Substitution energy and maximum gap near the Fermi level of cadmium-doped crystals that contain oxygen

The table below lists the substitution energy and maximum gap near the Fermi level of 10 cadmium-doped crystals that contain oxygen, calculated with r2SCAN in VASP.

| crystal | crystal structure | defect | substitution energy (eV) | max. gap near the Fermi level (eV) |
|---|---|---|---|---|
| PbTiO3 | P4mm | Cd-doped, cell of 40 atoms | 9.315 | 2.34 |
| Sc3GaO6 | R-3 | Cd-doped, cell of 40 atoms | 8.605 | 4.47 |
| YAlO3 | Imma | Cd-doped, cell of 40 atoms | 8.541 | 4.90 |
| BPO4 | I-4 | Cd-doped, cell of 30 atoms | 6.064 | 5.84 |
| YGaO3 | Pnma | Cd-doped, cell of 40 atoms | 4.636 | 3.96 |
| Zn2GaNO2 | Cmc2_1 | Cd-doped, cell of 36 atoms | 3.965 | 0.79 |
| CaGa2O4 | spinel | Cd-doped, cell of 28 atoms | 3.506 | 3.11 |
| ZnGeO3 | Pnma | Cd-doped, cell of 40 atoms | 0.965 | 2.56 |
| TiZnO3 | R3c | Cd-doped, cell of 40 atoms | 0.959 | 3.27 |
| ZnMoO4 | – | Cd-doped, sheet, cell of 36 atoms | 0.737 | 3.31 |

In this table, the substitution energy and the maximum gap near the Fermi level show no clear relation to each other. All defects here are neutral. Their energies refer to atoms exchanged with the pure elements.